**Calculated lattice parameter a, density and formation energy for crystals with the Heusler structure**

Below you will find 12 crystals with the Heusler structure with their lattice parameter a, density and formation energy, all of them computed with PET-OMAD-S in UPET.

| crystal | a (Å) | density (g/cm³) | formation energy (eV/atom) |
|---|---|---|---|
| LiCd2Ru | 6.38 | 8.521 | 0.0916 |
| MgInSn2 | 7.35 | 6.304 | -0.0198 |
| TaPtRu2 | 6.20 | 16.145 | -0.0499 |
| AgPd2Bi | 6.56 | 12.482 | -0.1899 |
| MgAlAg2 | 6.43 | 6.658 | -0.1981 |
| HfInCu2 | 6.32 | 11.075 | -0.2033 |
| ScGaAg2 | 6.49 | 8.017 | -0.3312 |
| Sc2ZnCd | 6.80 | 5.650 | -0.3434 |
| ScInAg2 | 6.68 | 8.383 | -0.3593 |
| ScAlAg2 | 6.51 | 6.932 | -0.3620 |
| Ta2NbIr | 6.41 | 16.325 | -0.3646 |
| LiHfPd2 | 6.29 | 10.607 | -0.6292 |

- The lattice parameter a and the density mostly move in opposite directions here: when the lattice parameter a is larger, the density tends to be lower.
- AgPd2Bi and LiCd2Ru go against this. The lattice parameter a of AgPd2Bi is larger (6.56 Å against 6.38 Å), but its density is higher than that of LiCd2Ru (12.482 g/cm³ against 8.521 g/cm³).
- ScInAg2 and MgAlAg2 go against the tendency as well: ScInAg2 has the larger lattice parameter a (6.68 Å against 6.43 Å), yet its density of 8.383 g/cm³ is higher than the 6.658 g/cm³ of MgAlAg2.
- On average, the lattice parameter a is 6.78 Å for the 3 crystals that contain indium and 6.45 Å for the remaining ones.
- No uniform trend of the lattice parameter a accompanies the steps down the group in ScAlAg2 6.51 Å, ScGaAg2 6.49 Å, ScInAg2 6.68 Å.